This table collects the calculated work function and maximum atomic spin moment of 13 films that contain cobalt. All values come from PBEsol calculations carried out in SIESTA.

| crystal | crystal structure | film | work function (eV) | max. spin moment of an atom (μB) |
|---|---|---|---|---|
| CoAg(11-20) | R-3m | 8.0 Å | 3.97 | 1.83 |
| FeCoNi(010) | Imm2 | 5.3 Å | 4.50 | 2.93 |
| CoS2(001) | Pa-3 | 8.1 Å | 4.74 | 0.00 |
| Co2Si(001) | Pnma | 7.0 Å | 4.53 | 1.16 |
| Co6Cu(11-20) | R-3m | 6.1 Å | 4.29 | 1.87 |
| CoCu3(001) | – | 14 Å, Co at the surface | 4.65 | 1.80 |
| ZrCo2Sn(110) | Heusler | 8.8 Å | 3.72 | 0.72 |
| NaCoO2(010) | Pmmn | 6.5 Å | 3.58 | 1.60 |
| FeCo(010) | – | 10 Å, Fe at the surface | 4.66 | 2.84 |
| MnCo(110) | CsCl type | 7.9 Å | 4.53 | 3.35 |
| CoPdO2(11-20) | R-3m | 8.4 Å | 4.41 | 1.52 |
| CaCoNiP2(100) | I-4m2 | 5.7 Å | 3.64 | 0.00 |
| Al4FeCo(001) | – | 13 Å, Fe at the surface | 4.47 | 2.38 |

Judged from this table, maximum atomic spin moment and work function are not related in any obvious manner.